The table below lists minimum direct gap and electron affinity for 13 sheets that contain bromine, all calculated with HSE06 in VASP. The structures used here had already been relaxed with PBE+D3(BJ).

| crystal | form | minimum direct gap (eV) | electron affinity (eV) |
|---|---|---|---|
| MgGeBr6 | 2 layers | 2.590 | 5.393 |
| TiBrN | single layer | 1.621 | 5.310 |
| GaCuBr4 | 3 layers | 1.643 | 4.726 |
| ZrBrN | turned 180°, Br over N | 3.135 | 4.309 |
| Nb3Br8 | 2 layers | 0.330 | 4.294 |
| SbBr3 | 4 layers | 2.935 | 4.133 |
| NbAlBr2N2 | single layer | 2.999 | 4.096 |
| NbSe2Br2 | 2 layers | 1.886 | 3.887 |
| CdBr2 | single layer | 4.524 | 3.521 |
| AuBr | 3 layers | 2.611 | 3.423 |
| LiCuBr2 | 2 layers | 3.851 | 2.837 |
| MgBr2 | 4 layers | 5.790 | 2.359 |
| Mg2BrCl3 | 2 layers | 6.762 | 1.980 |

For most of these crystals, a larger electron affinity goes along with a smaller minimum direct gap. The tendency does not hold for MgGeBr6 compared with Nb3Br8. Although the electron affinity of MgGeBr6 is larger, at 5.393 eV against 4.294 eV, its minimum direct gap of 2.590 eV is larger than the 0.330 eV of Nb3Br8. At one end of the electron affinity range we find MgGeBr6 with 5.393 eV, and at the other end Mg2BrCl3 with 1.980 eV.